Maximum atomic spin moment and gap between filled and empty levels of point defects in crystals that contain nitrogen

For each of 6 point defects in crystals that contain nitrogen, the following table gives the maximum atomic spin moment and gap between filled and empty levels as calculated with PBEsol in SIESTA.

| crystal | crystal structure | defect | max. spin moment of an atom (μB) | gap between filled and empty levels (eV) |
|---|---|---|---|---|
| ZrHfN2F2 | P-4m2 | Hf vacancy, cell of 23 atoms | 0.46 | 0.077 |
| Sc5Al2N7 | I-4m2 | 14.3% C | 0.57 | 0.000 |
| InN | zinc blende | Mn-doped, cell of 32 atoms | 3.18 | 0.000 |
| ZrSi2Ge3N8 | R-3m | C-doped, cell of 28 atoms | 0.56 | 0.185 |
| AlGa3In2N6 | Cm | Ga vacancy (site 3 of 3), cell of 23 atoms | 0.71 | 0.000 |
| Li3BN2 | I4_1/amd | B vacancy, cell of 23 atoms | 0.44 | 0.317 |

- Crystals with a larger gap between filled and empty levels tend to have a smaller maximum atomic spin moment.
- An exception is C-doped ZrSi2Ge3N8: its gap between filled and empty levels (0.185 eV) is larger than that of the Hf vacancy in ZrHfN2F2 (0.077 eV), yet its maximum atomic spin moment, 0.56 μB, is larger than that of the Hf vacancy in ZrHfN2F2 (0.46 μB).
- Among these crystals, Mn-doped InN has the largest maximum atomic spin moment, 3.18 μB, and the B vacancy in Li3BN2 the smallest maximum atomic spin moment, 0.44 μB.